# Overview of electron affinity, ionisation energy and band gap in films with (100) faces that contain oxygen

Values of electron affinity, ionisation energy and band gap were calculated for 12 films with (100) faces that contain oxygen using LDA in VASP and are tabulated here. Before the present calculations, each structure was relaxed with PBE.

| crystal | crystal structure | film | electron affinity (eV) | ionisation energy (eV) | band gap (eV) |
|---|---|---|---|---|---|
| Na4ZrCO6(100) | C2 | 4.7 Å | 1.915 | 4.452 | 2.54 |
| La4Y2O9(100) | C2/m | 13.5 Å | 2.469 | 4.115 | 1.65 |
| ZrO2(100) | P4_2/nmc | 12.7 Å | 2.682 | 5.921 | 3.24 |
| SiO2(100) | P4_32_12 | 7.6 Å | 2.974 | 8.346 | 5.37 |
| Al2O3(100) | C2/m | 5.8 Å | 3.270 | 7.325 | 4.05 |
| MgZnO2(100) | Pmn2_1 | 9.9 Å | 4.095 | 6.118 | 2.02 |
| AlGaO3(100) | C2/m | 11.9 Å | 4.474 | 7.469 | 3.00 |
| TaSi2BiO8(100) | I-4m2 | 10.3 Å | 4.683 | 6.948 | 2.26 |
| CO2(100) | P4_12_12 | 6.1 Å | 4.821 | 9.684 | 4.86 |
| NaAuO2(100) | C2/m | 6.0 Å | 5.025 | 6.010 | 0.98 |
| TiO2(100) | P4_2/mnm | 4.6 Å | 5.203 | 8.295 | 3.09 |
| TiWO5(100) | Pmn2_1 | 9.5 Å | 5.872 | 6.905 | 1.03 |

The band gap ranges from 0.98 eV for NaAuO2(100) to 5.37 eV for SiO2(100). As a rule, the band gap rises as the ionisation energy rises, although individual crystals deviate. Compare TaSi2BiO8(100) and ZrO2(100): the ionisation energy is 6.948 eV for TaSi2BiO8(100) and 5.921 eV for ZrO2(100), so TaSi2BiO8(100) has the higher ionisation energy. Its band gap is nevertheless smaller, at 2.26 eV against 3.24 eV. The tendency also fails for TiWO5(100) relative to Na4ZrCO6(100). The ionisation energy of TiWO5(100) is higher (6.905 eV compared with 4.452 eV), whereas its band gap is smaller, with 1.03 eV compared with 2.54 eV. For SiO2(100) and TiO2(100), the ionisation energy hardly differs (8.346 eV against 8.295 eV), whereas the band gap differs markedly (5.37 eV against 3.09 eV).